Crystals of two elements: volume per atom and density

The table lists the volume per atom and density of 9 crystals of two elements, calculated with r2SCAN in the unnamed code. The mean atomic mass follows directly from the composition and is not a calculated quantity.

<table>
<tr><th>crystal</th><th>structure</th><th>mean atomic mass (u)</th><th>volume per atom (Å³)</th><th>density (g/cm³)</th></tr>
<tr><td>SiO2</td><td>P4_12_12</td><td>20.0</td><td>14.3</td><td>2.3</td></tr>
<tr><td>Ti3Si</td><td>P6_3/mmc</td><td>42.9</td><td>15.4</td><td>4.6</td></tr>
<tr><td>Cu3N</td><td>ReO3 type</td><td>51.2</td><td>13.6</td><td>6.2</td></tr>
<tr><td>BaS</td><td>CsCl type</td><td>84.7</td><td>28.2</td><td>5.0</td></tr>
<tr><td>WSe</td><td>rock salt</td><td>131.4</td><td>23.2</td><td>9.4</td></tr>
<tr><td>NaH</td><td>rock salt</td><td>12.0</td><td>13.8</td><td>1.4</td></tr>
<tr><td>SrO</td><td>P4_2/mnm</td><td>51.8</td><td>22.6</td><td>3.8</td></tr>
<tr><td>SnSb2</td><td>R-3m</td><td>120.7</td><td>29.4</td><td>6.8</td></tr>
<tr><td>SiAs3</td><td>Cu3Au type</td><td>63.2</td><td>18.3</td><td>5.7</td></tr>
</table>

The mean atomic mass follows the density in most cases: a higher density, a higher mean atomic mass. Compare Cu3N and BaS: density 6.2 g/cm³ and 5.0 g/cm³, mean atomic mass 51.2 u and 84.7 u. Despite the higher density, Cu3N has the lower mean atomic mass. The lower density of BaS relative to Cu3N comes from its volume per atom (28.2 Å³ against 13.6 Å³), which outweighs its higher mean atomic mass.